**Defect formation energy and maximum shift of a host atom of point defects in crystals that contain indium**

This section reports calculated defect formation energy and maximum shift of a host atom for 7 point defects in crystals that contain indium. All values come from MACE-MPA-0 calculations carried out in MACE.

```
crystal       crystal structure                                                       defect  defect formation energy (eV)  max. shift of a host atom (Å)
MnInCu4                  P6_3mc            In-on-Cu antisite (site 2 of 2), cell of 36 atoms                          0.87                            0.1
Ga3In2Sb2As3                R3m  Ga-on-Sb antisite (next to 3 Ga and 1 In), cell of 30 atoms                          0.78                            0.2
AlGaIn2O6                 P-6m2                                 In vacancy, cell of 29 atoms                          7.70                            0.2
InN                   rock salt                             H interstitial, cell of 33 atoms                          0.75                            0.3
In5CuO8                   F-43m                   In vacancy (6-fold site), cell of 27 atoms                          3.61                            0.5
ScInN2                     P3m1                             O interstitial, cell of 37 atoms                          0.13                            0.7
GaIn2SbAs2                 P3m1                            In interstitial, cell of 25 atoms                          1.68                            2.4
```

The maximum shift of a host atom ranges from 0.1 Å for the In-on-Cu antisite in MnInCu4 up to 2.4 Å for the In interstitial in GaIn2SbAs2. In this table the maximum shift of a host atom and the defect formation energy vary without any obvious connection to one another.